This table holds change in volume per atom and distance to the site's neighbours for 11 point defects in crystals that contain zirconium. The calculations used PET-OMat-S as implemented in UPET.

| crystal | crystal structure | defect | change in volume (%) | mean distance to neighbours (Å) |
|---|---|---|---|---|
| ZrSiO4 | I4_1/amd | Ga-doped, cell of 36 atoms | 2.1 | 1.817 |
| ZrSi5N8 | I-4 | V-doped, cell of 28 atoms | 0.4 | 1.892 |
| ZrO2 | P4_2/nmc | Ru-doped, cell of 48 atoms | 1.3 | 1.969 |
| ZrTiN2 | Cmmm | 12.5% Sn | 2.0 | 2.206 |
| Zr3HfO8 | Pmm2 | 6.25% F | 0.3 | 2.230 |
| ZrN | I4/mmm | 25% C, −0.75% biaxial strain in the (001) plane | 1.0 | 2.284 |
| ZrHfCN | R3m | B-doped, cell of 32 atoms | 1.1 | 2.328 |
| ZrNbCN | P3m1 | 25% O | 0.5 | 2.350 |
| ZrSe2 | P2_1/c | 25% Ta | −1.6 | 2.680 |
| Ba2ZrPbO6 | Fm-3m | Sr-doped, cell of 40 atoms | −0.6 | 2.995 |
| ZrHf2Al | Pmm2 | 12.5% Ti | 0.1 | 3.107 |

In most cases, the crystal with the larger distance to the site's neighbours has the smaller change in volume per atom. Not all crystals follow this. B-doped ZrHfCN has a larger distance to the site's neighbours than V-doped ZrSi5N8, 2.328 Å against 1.892 Å. Its change in volume per atom, 1.1 %, is still larger than the 0.4 % of V-doped ZrSi5N8.

ZrTiN2 with 12.5% Sn and Zr3HfO8 with 6.25% F match closely in distance to the site's neighbours, at 2.206 Å and 2.230 Å. In change in volume per atom they differ clearly, at 2.0 % and 0.3 %. Ga-doped ZrSiO4 has the largest change in volume per atom, at 2.1 %. ZrSe2 with 25% Ta has the smallest change in volume per atom, at −1.6 %.